Table of films with (010) faces with band gap, surface energy and electron affinity

For 15 films with (010) faces I calculated the band gap, surface energy and electron affinity with PBEsol, using VASP, and collected the results in the table below.

```
crystal            crystal structure    film  band gap (eV)  surface energy (J/m²)  electron affinity (eV)
LaY3O6(010)                       Cm   5.5 Å           2.51                   1.45                     1.4
Y2O3(010)                       Pccn  12.1 Å           2.25                   0.64                     1.9
Ba2LaTaO6(010)                  C2/m   6.1 Å           2.27                   1.00                     2.3
LaCN2Cl(010)                  P2_1/m   4.0 Å           3.68                   0.47                     2.8
ScInN2(010)                   Pna2_1   7.0 Å           1.49                   1.52                     2.9
PbSO3(010)                    P2_1/m   5.3 Å           3.29                   0.30                     2.9
Al2GaBSb2As2(010)                 Cm   4.0 Å           1.34                   0.55                     4.0
AlIn4As2P3(010)                   Cm   8.3 Å           1.21                   0.66                     4.0
Li2Ga2Se3S(010)                   Cm   5.9 Å           1.53                   0.29                     4.3
CuBiS2(010)                     Pnma   9.7 Å           0.50                   0.41                     4.3
Ge3Sn2Te3Se2(010)                 Cm   6.3 Å           0.20                   0.38                     4.3
Al3Ga2As3P2(010)                  Cm   7.9 Å           1.09                   0.81                     4.3
Zn2SO(010)                        Cm  15.6 Å           1.73                   0.52                     4.4
AlIn3As2P2(010)                   Cm   6.2 Å           0.43                   0.69                     4.7
V2O5(010)                       Pmmn  11.6 Å           1.20                   0.68                     5.5
```

- As a rough rule, crystals with a larger electron affinity here tend to have a smaller band gap, though not in every case.
- For Zn2SO(010) and AlIn4As2P3(010), the electron affinity is 4.4 eV and 4.0 eV, and the band gap is 1.73 eV and 1.21 eV. Here the crystal with the larger electron affinity has the larger band gap, against the tendency.
- If you sort by band gap, LaCN2Cl(010) comes out on top with 3.68 eV and Ge3Sn2Te3Se2(010) at the bottom with 0.20 eV.